### The band gaps of crystals of space group Cm

Using VASP 6.6.1 with PBE, the band gaps were computed for 15 crystals of space group Cm. The table below summarises the results. The column of mean atomic mass followed from the formula alone and was not part of the calculated results.

| crystal | band gap (eV) | mean atomic mass (u) |
|---|---|---|
| PbSe | 0.48 | 143 |
| PbO | 0.19 | 112 |
| PbS | 0.64 | 120 |
| HfIn4SiO6 | 0.56 | 63 |
| Al6N | 0.00 | 25 |
| Sc3Al5N8 | 3.40 | 24 |
| Sr3HfBi | 0.00 | 130 |
| MoTe2 | 0.99 | 117 |
| Cd3Sn2Pb11 | 0.00 | 178 |
| AlIn2B2As | 0.00 | 59 |
| ZnCd2Se3 | 0.54 | 88 |
| Cd4S3 | 0.80 | 78 |
| Sr | 0.00 | 88 |
| Al8As7 | 0.00 | 49 |
| Ta5W3 | 0.00 | 182 |

Along the series PbO 0.19 eV, PbS 0.64 eV, PbSe 0.48 eV, steps down the group did not all move the band gap in the same direction. Within this table, the band gap showed no consistent dependence on the mean atomic mass.